### Minimum optical phonon frequency, mean nearest-neighbour distance and refractive index of crystals that contain fluorine

Here we have 15 crystals that contain fluorine, and for each one the table lists the minimum optical phonon frequency, mean nearest-neighbour distance and refractive index, all calculated with PBEsol in Quantum ESPRESSO.

| crystal | structure | min. optical phonon at Γ (cm⁻¹) | mean nearest-neighbour distance (Å) | long-wavelength refractive index |
|---|---|---|---|---|
| LiF | wurtzite | 146.6 | 1.864 | 1.38 |
| NaIO2F2 | Cmcm | 45.6 | 1.985 | 1.70 |
| Tl2SiF6 | Fm-3m | 44.5 | 1.993 | 1.63 |
| MgF2 | Pa-3 | 117.1 | 2.023 | 1.46 |
| AgAsF4 | Pmn2_1 | -216.0 | 2.068 | 1.92 |
| ZnHF | half-Heusler | 175.9 | 2.113 | 2.34 |
| CdF2 | P3_121 | 47.7 | 2.203 | 1.78 |
| Cs2PdF6 | Fm-3m | 58.4 | 2.207 | 1.54 |
| HfNF | half-Heusler | 257.3 | 2.218 | 2.44 |
| CsZnF3 | cubic perovskite | 115.5 | 2.273 | 1.68 |
| SrZnF4 | P4/mmm | -93.6 | 2.276 | 1.61 |
| Rb2InAgF6 | Fm-3m | -67.4 | 2.319 | 1.60 |
| CdF2 | fluorite | 218.2 | 2.330 | 1.70 |
| AgBiF4 | Pmn2_1 | 35.1 | 2.350 | 1.90 |
| SrCaF4 | P4/nmm | 81.5 | 2.407 | 1.52 |

Of all the crystals here, HfNF gives the highest minimum optical phonon frequency, 257.3 cm⁻¹, and AgAsF4 the lowest minimum optical phonon frequency, -216.0 cm⁻¹. Here the minimum optical phonon frequency doesn't say much about the mean nearest-neighbour distance, and the two don't line up in any clear way.

Here's how to read the minus signs in the frequency column: each one marks an imaginary phonon frequency. Where those show up, the structure isn't stable in the form we computed.